We calculated the defect formation energy and maximum shift of a host atom of 14 hydrogen interstitials in crystals that contain hafnium with SevenNet-0, using SevenNet, and collected the results in the table.

| crystal | crystal structure | defect | defect formation energy (eV) | max. shift of a host atom (Å) |
|---|---|---|---|---|
| Zr3HfO8 | Pmm2 | H interstitial, cell of 25 atoms | 1.54 | 0.53 |
| Hf3TiO8 | I-42m | H interstitial, cell of 25 atoms | 1.41 | 0.40 |
| Ba2HfTiO6 | Amm2 | H interstitial, cell of 31 atoms | 0.78 | 0.39 |
| HfGeSn2O8 | Cmm2 | H interstitial, cell of 25 atoms | 0.54 | 0.37 |
| Zr2HfTiO8 | Cmm2 | H interstitial, cell of 25 atoms | 0.31 | 0.30 |
| HfO2 | P4_2/mnm | H interstitial, cell of 25 atoms | 1.24 | 0.28 |
| HfTiPb2O6 | I4mm | H interstitial, cell of 31 atoms | 0.52 | 0.27 |
| Hf2AlN | P6_3/mmc | H interstitial, cell of 33 atoms | 0.02 | 0.19 |
| ZrHfGe2O8 | I-4 | H interstitial, cell of 25 atoms | 0.95 | 0.19 |
| Hf5CN4 | I4/m | H interstitial, cell of 31 atoms | 1.07 | 0.17 |
| Zr3Hf2N5 | C2/m | H interstitial, cell of 31 atoms | 0.77 | 0.17 |
| HfTiCuSb3 | Pmm2 | H interstitial, cell of 25 atoms | −0.42 | 0.12 |
| Hf | hcp | H interstitial, cell of 37 atoms | −0.64 | 0.12 |
| Hf2V2SiGe | P4mm | H interstitial, cell of 25 atoms | −0.04 | 0.05 |

Where the defect formation energy is higher, the maximum shift of a host atom is usually larger too. Not every pair follows this. For the H interstitial in Hf5CN4 and the H interstitial in Zr2HfTiO8 the defect formation energy is 1.07 eV and 0.31 eV, and the maximum shift of a host atom is 0.17 Å and 0.30 Å, so the H interstitial in Hf5CN4 has the higher defect formation energy but the smaller maximum shift of a host atom. For the H interstitial in Ba2HfTiO6 the defect formation energy is 0.78 eV and the maximum shift of a host atom 0.39 Å. For the H interstitial in Zr3Hf2N5 these are 0.77 eV and 0.17 Å: nearly the same defect formation energy, clearly different maximum shift of a host atom.

Each defect is neutral, and any atom added or removed comes from or goes to the pure element.